### Crystals of three elements compared by transverse speed of sound and longitudinal speed of sound

For 15 crystals of three elements, the transverse speed of sound and longitudinal speed of sound were calculated with rSCAN, using VASP, and the results are collected in the following table. Of the quantities listed, only the mean atomic mass is independent of the calculations, since it is fixed by the formula.

```
crystal          structure  mean atomic mass (u)  transverse speed of sound (km/s)  longitudinal speed of sound (km/s)
Al4SbAs3             P-43m                  56.8                             3.272                                5.68
Ge4Se3S              Pm-3m                  69.9                             3.061                                4.95
MgCdO2              P4/mmm                  42.2                             3.555                                6.55
HfPbO3    cubic perovskite                  86.7                             3.070                                5.52
YScN2               P4/mmm                  40.5                             5.326                                8.64
Si4GeSn              I-4m2                  50.6                             3.892                                6.48
Pb2TeS              P4/mmm                 143.5                             1.916                                3.36
HfPtSi        half-Heusler                 133.9                             2.489                                4.79
TiPtGe        half-Heusler                 105.2                             2.748                                5.22
MgBe2As2             P-3m1                  38.4                             3.598                                6.13
Ti3AuC               Pm-3m                  70.5                             3.876                                6.54
HfPtGe        half-Heusler                 148.7                             2.306                                4.47
HfSiC2                P3m1                  57.6                             3.094                                6.05
MgBe2P2              P-3m1                  20.9                             5.156                                8.61
HfNF          half-Heusler                  70.5                             3.032                                5.90
```

The transverse speed of sound and the longitudinal speed of sound rise together in most cases, though not in every pair of crystals. HfPbO3 departs from this trend. Its transverse speed of sound is higher than that of HfNF (3.070 km/s against 3.032 km/s), yet its longitudinal speed of sound is lower (5.52 km/s against 5.90 km/s).